For 10 crystals of space group P4/mmm that contain bromine, the band gaps were computed with HSE06 in VASP, and the results appear in the table. The structures used here had first been relaxed with PBE. The mean atomic mass in the table was not a result of the calculations. It followed directly from the chemical formula.

| crystal | mean atomic mass (u) | band gap (eV) |
|---|---|---|
| Cs2IBr | 118.16 | 4.67 |
| RbPbIBr2 | 115.88 | 2.03 |
| Cs2PdBr4 | 98.84 | 2.86 |
| CsRbSn2Br6 | 93.52 | 1.20 |
| RbSrIBr2 | 91.96 | 4.75 |
| RbGeIBr2 | 88.96 | 0.78 |
| Ag2BrCl | 82.77 | 2.01 |
| K2PdBr4 | 72.03 | 2.61 |
| SrMgBr4 | 71.92 | 2.97 |
| K2IBr | 71.25 | 4.15 |

The mean atomic masses did not follow the band gaps in any evident way.